Work function and surface energy of films that contain silicon

The table below lists work function and surface energy for 8 films that contain silicon, all calculated with PBEsol in VASP.

\begin{tabular}{lrrrr}
\hline
crystal & crystal structure & film & work function (eV) & surface energy (J/m²) \\
\hline
TiSi2(001) & Fddd & 17.0 Å & 3.73 & 2.136 \\
ZrIr2MoSi2(010) & Pmc2\_1 & 7.2 Å & 3.96 & 2.766 \\
Mg4SiGe(11-20) & R-3m & 6.7 Å & 4.14 & 0.925 \\
TiTaSi4(100) & C2/m & 6.8 Å & 4.42 & 1.728 \\
CoPtSiGe(100) & Pmn2\_1 & 3.5 Å & 4.73 & 1.565 \\
Mn2RuSi(110) & F-43m & 4.0 Å & 4.75 & 2.820 \\
NiSi(100) & Pnma & 12.7 Å & 4.86 & 2.433 \\
PdPtSi(10-10) & P-62m & 16.7 Å & 4.95 & 1.859 \\
\hline
\end{tabular}

Of all crystals in the table, Mn2RuSi(110) has the highest surface energy (2.820 J/m²) and Mg4SiGe(11-20) the lowest surface energy (0.925 J/m²). There is no obvious pattern linking surface energy to work function among these crystals.